I used UPET 0.3.1 with PET-OMat-S to calculate the minimum optical phonon frequency and formation energy for 7 crystals of space group Imma. The table gives the values I obtained.

| crystal | min. optical phonon at Γ (cm⁻¹) | formation energy (eV/atom) |
|---|---|---|
| ScFeRh | 107.62 | −0.5228 |
| LuFePt | 83.82 | −0.7366 |
| SrFePt | 68.26 | −0.2727 |
| HfSnS4 | 37.16 | −0.9279 |
| YZnIn | 35.71 | −0.3804 |
| FePtB2 | 23.72 | −0.0769 |
| TaCoCu | −43.64 | −0.0178 |

When I compared the minimum optical phonon frequency with the formation energy, a higher minimum optical phonon frequency was most of the time linked to a lower formation energy. I noticed at least one case that does not fit. With 107.62 cm⁻¹, the minimum optical phonon frequency of ScFeRh is higher than the 37.16 cm⁻¹ of HfSnS4, but the formation energy of ScFeRh is higher, at −0.5228 eV/atom against −0.9279 eV/atom. I found the highest formation energy for TaCoCu, at −0.0178 eV/atom, while the lowest belongs to HfSnS4, at −0.9279 eV/atom.

Where the table gives a negative phonon frequency, the frequency is really imaginary. I take this to mean that the structure is not stable in this form.